**Calculated values of band gap, net spin moment per atom and mean nearest-neighbour distance across single layers that contain bromine**

What follows is a table of band gap, net spin moment per atom and mean nearest-neighbour distance for 8 single layers that contain bromine, computed with the unnamed plane-wave code at the r2SCAN+rVV10 level.

| crystal | band gap (eV) | net moment per atom (μB) | mean nearest-neighbour distance (Å) |
|---|---|---|---|
| CrBr2 | 1.0 | 1.3 | 2.54 |
| NiBr2 | 1.8 | 0.7 | 2.54 |
| CrCuBr4 | 0.0 | 0.6 | 2.54 |
| V2Br3Cl3 | 0.0 | 0.5 | 2.43 |
| CrSBr | 1.1 | 1.0 | 2.43 |
| V2Br3Cl2F | 0.6 | 0.5 | 2.26 |
| V2Br3ClF2 | 0.5 | 0.5 | 2.22 |
| V2Br3F3 | 0.0 | 0.5 | 2.18 |

- Looking at the net spin moment per atom and the band gap side by side, the two tend to increase together: a larger net spin moment per atom mostly comes with a larger band gap.
- One departure from this trend is CrCuBr4: its net spin moment per atom of 0.6 μB is larger than that of V2Br3Cl2F (0.5 μB), yet its band gap, 0.0 eV, is smaller than the 0.6 eV of V2Br3Cl2F.
- Taken together, the 4 crystals in the table that contain vanadium reach a mean band gap of 0.3 eV, while the others average 1.0 eV.